The following table holds the elastic constant C11, volume per atom and elastic constant C12 of 14 crystals of space group P3m1. All values come from calculations with MACE-MPA-0 in MACE.

| crystal | C11 (GPa) | volume per atom (Å³) | C12 (GPa) |
|---|---|---|---|
| MgGeBiN | 59 | 22.60 | 29 |
| Cd2Hg2SeS3 | 64 | 27.66 | 39 |
| Zn6Cd2Se3S5 | 89 | 22.93 | 42 |
| Zn5CdTeS5 | 85 | 22.29 | 42 |
| AlGa2SbAs2N2 | 88 | 17.82 | 50 |
| In6Sb2P3N | 76 | 27.51 | 50 |
| In2BAsP2 | 60 | 22.48 | 75 |
| AlGaInN3 | 292 | 12.58 | 98 |
| InCo3CuAg | 237 | 13.90 | 102 |
| InAuPd3Sn | 157 | 17.66 | 105 |
| Pd5Pt3Si4 | 247 | 15.38 | 145 |
| Ti2NiCN2 | 336 | 9.32 | 162 |
| V7GeSnC7 | 216 | 12.43 | 176 |
| TaCrWN3 | 478 | 9.89 | 201 |

The largest value of the elastic constant C12 belongs to TaCrWN3 (201 GPa) and the smallest to MgGeBiN (29 GPa). In most cases a higher elastic constant C12 comes with a smaller volume per atom. In6Sb2P3N departs from this tendency. Its elastic constant C12 is higher than that of MgGeBiN (50 GPa against 29 GPa), but its volume per atom is larger (27.51 Å³ against 22.60 Å³). InAuPd3Sn and AlGaInN3 contradict the tendency too. The elastic constant C12 is 105 GPa for InAuPd3Sn and 98 GPa for AlGaInN3, so InAuPd3Sn has the higher elastic constant C12, yet the volume per atom of InAuPd3Sn, at 17.66 Å³, is larger than the value of 12.58 Å³ for AlGaInN3. Grouping the 3 crystals that contain cadmium gives a mean elastic constant C12 of 41 GPa. Outside this group the mean is 108 GPa.